### Effective hole mass and effective electron mass in a set of crystals that contain cadmium

For 14 crystals that contain cadmium, the effective hole mass and effective electron mass were calculated with WC, using GPAW, and the results are collected in the following table. The geometries entering these calculations come from an earlier relaxation with PBEsol. The column with the mean atomic mass requires no calculation, since it is determined by the formula alone.

```
crystal,hole mass (mₑ),mean atomic mass (u),electron mass (mₑ)
K6ZnCdH10 (I-42m),1.864,23.5,0.60
Mg2ZnCdO4 (Pm),0.817,36.3,0.24
Cd3Cu2P10 (R3m),0.306,51.6,0.22
ZnGa4CdO8 (F-43m),2.005,41.8,0.21
CdGeO3 (R-3c),1.938,46.6,0.18
MgZn2CdO4 (Pm),0.521,41.4,0.17
MgCd2S3 (P3m1),0.387,57.6,0.16
Mg2Cd2Te2SeS (Pmm2),0.297,80.0,0.14
Zn3Cd3SeS5 (P3m1),0.330,64.4,0.12
CdS (P6_3mc),0.283,72.2,0.11
BeCd2Te2Se (I-4m2),0.205,94.7,0.10
Cd6SeS5 (P3m1),0.320,76.1,0.10
Cd2SeS (R3m),0.183,84.0,0.07
ZnCd2Te3 (C2),0.173,112.2,0.06
```

On the whole, the crystals with the higher mean atomic mass are those with the smaller effective hole mass. Compare ZnGa4CdO8 with K6ZnCdH10. The mean atomic mass is higher for ZnGa4CdO8 (41.8 u, against 23.5 u), while the effective hole mass of ZnGa4CdO8 is larger (2.005 mₑ, against 1.864 mₑ).